Crystals of space group Fd-3m: minimum optical phonon frequency, formation energy and mean nearest-neighbour distance

Below are calculated minimum optical phonon frequency, formation energy and mean nearest-neighbour distance for 10 crystals of space group Fd-3m. Method: SevenNet-l3i5, program: SevenNet.

```json
[
  {"crystal": "LiIn", "min. optical phonon at Γ (cm⁻¹)": 101, "formation energy (eV/atom)": -0.274, "mean nearest-neighbour distance (Å)": 2.99},
  {"crystal": "LiAl", "min. optical phonon at Γ (cm⁻¹)": 232, "formation energy (eV/atom)": -0.198, "mean nearest-neighbour distance (Å)": 2.75},
  {"crystal": "LiGa", "min. optical phonon at Γ (cm⁻¹)": 110, "formation energy (eV/atom)": -0.319, "mean nearest-neighbour distance (Å)": 2.71},
  {"crystal": "LiSi", "min. optical phonon at Γ (cm⁻¹)": -142, "formation energy (eV/atom)": 0.093, "mean nearest-neighbour distance (Å)": 2.70},
  {"crystal": "LiZn", "min. optical phonon at Γ (cm⁻¹)": 99, "formation energy (eV/atom)": -0.217, "mean nearest-neighbour distance (Å)": 2.67},
  {"crystal": "Sr2NF", "min. optical phonon at Γ (cm⁻¹)": 85, "formation energy (eV/atom)": -1.899, "mean nearest-neighbour distance (Å)": 2.64},
  {"crystal": "Sc2Zr2O7", "min. optical phonon at Γ (cm⁻¹)": -170, "formation energy (eV/atom)": -3.174, "mean nearest-neighbour distance (Å)": 2.13},
  {"crystal": "Sc2Hf2O7", "min. optical phonon at Γ (cm⁻¹)": -156, "formation energy (eV/atom)": -3.335, "mean nearest-neighbour distance (Å)": 2.10},
  {"crystal": "Cd2Ru2O7", "min. optical phonon at Γ (cm⁻¹)": 55, "formation energy (eV/atom)": -0.971, "mean nearest-neighbour distance (Å)": 2.02},
  {"crystal": "Sc2Ti2O7", "min. optical phonon at Γ (cm⁻¹)": -153, "formation energy (eV/atom)": -3.176, "mean nearest-neighbour distance (Å)": 2.00}
]
```

The highest formation energy belongs to LiSi (0.093 eV/atom), the lowest to Sc2Hf2O7 (-3.335 eV/atom). Mean nearest-neighbour distance and formation energy tend to move together here. The crystals with a larger mean nearest-neighbour distance mostly show a higher formation energy. LiIn and LiSi go against this. LiIn has the larger mean nearest-neighbour distance of the two (2.99 Å against 2.70 Å), yet its formation energy is lower: -0.274 eV/atom against 0.093 eV/atom. Going down the group in Sc2Ti2O7 -3.176 eV/atom, Sc2Zr2O7 -3.174 eV/atom, Sc2Hf2O7 -3.335 eV/atom, the formation energy doesn't move in one direction all the way. Heads-up on the table: negative phonon frequencies here mean imaginary ones. A structure that has them is not stable in this form.